**Ionisation energy, minimum direct gap and electron affinity in a set of sheets that contain selenium**

For 11 sheets that contain selenium, I calculated ionisation energy, minimum direct gap and electron affinity with rVV10 in VASP, and the table collects them.

| crystal | form | ionisation energy (eV) | minimum direct gap (eV) | electron affinity (eV) |
|---|---|---|---|---|
| GeSe | single layer | 4.776 | 1.219 | 3.557 |
| HfIn2Se3 | single layer | 4.274 | 0.626 | 3.764 |
| SnSe | 3 layers | 4.559 | 0.889 | 3.823 |
| MgPSe3 | 2 layers | 6.040 | 1.911 | 4.128 |
| BiSe2 | 2 layers | 5.007 | 1.047 | 4.211 |
| SbSe2 | 4 layers | 4.957 | 0.756 | 4.345 |
| GaAsP2Se6 | 2 layers | 5.209 | 0.964 | 4.532 |
| PtSnSe4 | 4 layers | 5.338 | 0.691 | 5.072 |
| GeSnSb4Se8 | 2 layers | 5.324 | 0.262 | 5.085 |
| ZrSeS | single layer | 6.085 | 0.818 | 5.277 |
| Hf2TiSe4S2 | single layer | 5.670 | 0.216 | 5.461 |

By and large, the ionisation energy is higher for crystals whose electron affinity is larger. Compare GaAsP2Se6 with MgPSe3: GaAsP2Se6 has the larger electron affinity, 4.532 eV against 4.128 eV, while its ionisation energy of 5.209 eV is lower than the 6.040 eV of MgPSe3. Of all entries, Hf2TiSe4S2 shows the largest electron affinity, 5.461 eV, and GeSe the smallest, 3.557 eV.